# Net spin moment per atom, density of states near the Fermi level and degree of spin polarisation near the Fermi level of crystals of space group I4mm

Using SIESTA 5.4.2 with WC, I obtained net spin moment per atom, density of states near the Fermi level and degree of spin polarisation near the Fermi level for 6 crystals of space group I4mm. These are listed in the table. For the structures, I used those obtained earlier by relaxation with PBEsol. I derived the mean atomic mass from each formula. It is not a calculated result.

```
crystal    net moment per atom (μB)  DOS within 0.2 eV of the Fermi level (states/eV per atom)  degree of spin polarisation (%)  mean atomic mass (u)
Fe2CoPt2                       1.56                                                      0.745                            33.13                112.16
Fe2CoPd2                       1.57                                                      0.652                            56.26                 76.69
ZrRuPb2O6                      0.19                                                      0.316                            68.69                 70.27
FeCoNi                         1.64                                                      1.077                            68.41                 57.82
Fe2CoNi2                       1.55                                                      0.901                            52.44                 57.60
Ti2CrC2N                       0.26                                                      0.485                            28.84                 30.96
```

Sorting by net spin moment per atom shows a tendency: the crystals with a larger net spin moment per atom mostly have a higher density of states near the Fermi level. This does not hold for Fe2CoPd2 and Fe2CoNi2. Although Fe2CoPd2 has the larger net spin moment per atom (1.57 μB against 1.55 μB), its density of states near the Fermi level of 0.652 states/eV per atom is lower than that of Fe2CoNi2, 0.901 states/eV per atom.